## Crystals that contain lithium: mean nearest-neighbour distance, band gap and density

Using the unnamed code at the HSE06 level, we have calculated the mean nearest-neighbour distance, band gap and density of 14 crystals that contain lithium, and the table below sets them side by side. The column for the mean atomic mass requires no calculation, as it is given by the formula of each crystal.

```
crystal         structure  mean nearest-neighbour distance (Å)  band gap (eV)  density (g/cm³)  mean atomic mass (u)
NaLiCO3          P6_3/mmc                                 1.66          4.782             2.08                    15
Li2O         antifluorite                                 1.98          6.663             2.08                    10
NaLi3C2O6           P-3m1                                 1.63          5.095             2.10                    14
Li2CO3           P6_3/mmc                                 1.60          5.769             2.14                    12
Na3LiC2O6           P-6m2                                 1.67          4.870             2.23                    16
Li2SiF6              P321                                 1.75         10.869             2.90                    17
Li6Si2SnF18            P3                                 1.81          8.667             3.25                    21
Li6SiSn2F18            P3                                 1.88          8.210             3.58                    24
Li2ZrF6             P-31m                                 2.02          9.147             3.62                    24
Li2NbF6             P-31m                                 1.99          0.000             3.73                    25
Li2SnF6              P321                                 1.96          8.007             3.90                    27
Li2HfF6             P-31m                                 2.02          9.923             5.08                    34
Li2TaNbO6              R3                                 1.92          5.152             6.06                    38
LiLuRhSb            F-43m                                 2.83          0.913             9.72                   102
```

In the table, Li2SiF6 has the largest band gap and Li2NbF6 the smallest, with values of 10.869 eV and 0.000 eV respectively. Comparing the mean nearest-neighbour distance with the band gap, we find no clear pattern connecting the two for these crystals. For the 3 crystals that contain silicon, the mean band gap is 9.249 eV, and for all the others it is 5.484 eV. A similar mean nearest-neighbour distance does not guarantee a similar band gap. For Li2O and Li2NbF6 the mean nearest-neighbour distance is 1.98 Å and 1.99 Å, but the band gap is 6.663 eV and 0.000 eV.